## Overview of volume per atom, effective electron mass and band gap in crystals that contain oxygen

The table below lists the volume per atom, effective electron mass and band gap of 9 crystals that contain oxygen, all calculated with PBEsol in VASP 6.6.1.

```
crystal      structure  volume per atom (Å³)  electron mass (mₑ)  band gap (eV)
Tl2CO3            C2/m                 16.91               0.490           2.38
KLaMg2O4        P4/mmm                 14.49               0.330           1.04
ScInO3          I4/mcm                 12.59               1.595           1.39
AlIn3O6             R3                 11.57               0.204           1.71
La2Si3N4O3     P-42_1m                 12.82               0.930           2.84
Bi2TeO6            R-3                 15.49               0.618           2.66
GeC2O6            C222                 10.49               0.756           4.28
MgScGa3CdO8        R3m                 11.37               0.268           2.39
ScInO3           P-3m1                 11.64               0.450           1.52
```

Knowing the volume per atom of a crystal here tells you little about its band gap. The largest volume per atom in this set belongs to Tl2CO3 (16.91 Å³). The smallest belongs to GeC2O6 (10.49 Å³).